The table below listed the energy above the bulk and layer spacing of 9 sheets that contain selenium, all calculated with rev-vdW-DF2 in VASP 6.6.1.

| crystal | form | energy above the bulk (J/m²) | layer spacing (Å) |
|---|---|---|---|
| TiSeS | 3 layers | 0.39 | 5.8900 |
| HgPbSe2 | 2 layers | 0.29 | 8.0733 |
| TaPtTe2Se2 | 2 layers | 0.38 | 6.4602 |
| GaTlTeSe | 2 layers | 0.36 | 8.3484 |
| NbWSe4 | 2 layers | 0.42 | 6.4496 |
| PbSeO3 | 2 layers | 0.83 | 4.2306 |
| WMoSe4 | 2 layers | 0.37 | 6.5254 |
| CdSnSeS | 4 layers | 0.38 | 7.9142 |
| Ga2Se5 | 2 layers | 0.30 | 6.1621 |

The highest energy above the bulk in the table belonged to PbSeO3, at 0.83 J/m², while HgPbSe2 had the lowest energy above the bulk, at 0.29 J/m². When the crystals were compared by energy above the bulk and by layer spacing, a higher energy above the bulk was mostly matched by a smaller layer spacing. One exception was CdSnSeS. Its energy above the bulk of 0.38 J/m² was higher than the 0.30 J/m² of Ga2Se5, but its layer spacing of 7.9142 Å was larger than the 6.1621 Å of Ga2Se5.